### Band gap and formation energy of crystals that contain potassium

For 13 crystals that contain potassium, the band gap and formation energy given below were obtained from PBEsol calculations carried out in GPAW. The mean atomic mass listed in the table is obtained from the formula and does not depend on the calculations.

```
crystal            mean atomic mass (u)  band gap (eV)  formation energy (eV/atom)
KInP2O7 (C2)                       29.8            4.0                      -2.135
KCdCClO3 (P-6m2)                   35.3            1.5                      -1.521
K3Na3Sb2O8 (P2)                    34.9            2.1                      -1.617
KYHf2Se6 (Amm2)                    95.9            0.2                      -1.249
KLaSi4 (Pmmm)                      48.4            0.0                      -0.241
K4NiPt (R-3m)                      68.4            0.0                       0.474
KSe3I (R3m)                        80.6            0.9                      -0.326
K8SnPbI12 (P2/m)                   98.2            2.5                      -1.388
K3GaCl6 (Fm-3m)                    40.0            3.4                      -1.650
KAgF2 (P-3m1)                      46.2            1.6                      -1.703
RbKAl2F8 (Cmmm)                    27.5            7.0                      -3.335
Rb2KAsCl6 (Fm-3m)                  49.8            3.4                      -1.507
RbK3Bi8 (P-4m2)                   156.2            0.0                      -0.311
```

Band gap and formation energy are negatively correlated in this set: crystals whose band gap is larger mostly have a lower formation energy. One exception concerns Rb2KAsCl6 and KAgF2. The band gap is larger for Rb2KAsCl6 (3.4 eV) than for KAgF2 (1.6 eV), whereas the formation energy is higher for Rb2KAsCl6 (-1.507 eV/atom) than for KAgF2 (-1.703 eV/atom). Separating the 3 crystals that contain rubidium from the others gives mean band gaps of 3.5 eV and 1.6 eV, respectively.